## Surface energy and mean nearest-neighbour distance across films with (10-10) faces

Here we collect 10 films with (10-10) faces. For each, the surface energy and mean nearest-neighbour distance were calculated with PBE, using VASP.

| crystal | crystal structure | film | surface energy (J/m²) | mean nearest-neighbour distance (Å) |
|---|---|---|---|---|
| Na3Sb(10-10) | P6_3/mmc | 9.3 Å | 0.60 | 2.9854 |
| Co2Pd(10-10) | P6_3/mmc | 7.2 Å | 1.85 | 2.4154 |
| VWN2(10-10) | P-3m1 | 7.3 Å | 2.16 | 2.0458 |
| MnBi(10-10) | NiAs type | 7.5 Å | 0.62 | 2.7921 |
| TaNbC2(10-10) | R-3m | 5.5 Å | 3.16 | 2.0514 |
| NiPtTe2(10-10) | P-3m1 | 14.5 Å | 0.40 | 2.6867 |
| TaCu(10-10) | R-3m | 6.5 Å | 1.87 | 2.6080 |
| LiZnSb(10-10) | P6_3mc | 7.7 Å | 0.72 | 2.6090 |
| Al6Co2CuIr3(10-10) | P-3m1 | 3.6 Å | 2.13 | 2.4253 |
| Hf2CrN3(10-10) | P-3m1 | 5.5 Å | 2.30 | 2.0139 |

Crystals with a higher surface energy mostly have a smaller mean nearest-neighbour distance, although this is a tendency rather than a strict rule. Compare Na3Sb(10-10) with NiPtTe2(10-10). Although the surface energy of Na3Sb(10-10) (0.60 J/m²) is higher than that of NiPtTe2(10-10) (0.40 J/m²), the mean nearest-neighbour distance of Na3Sb(10-10) (2.9854 Å) is larger than that of NiPtTe2(10-10) (2.6867 Å). The mean nearest-neighbour distance ranges from 2.0139 Å for Hf2CrN3(10-10) up to 2.9854 Å for Na3Sb(10-10).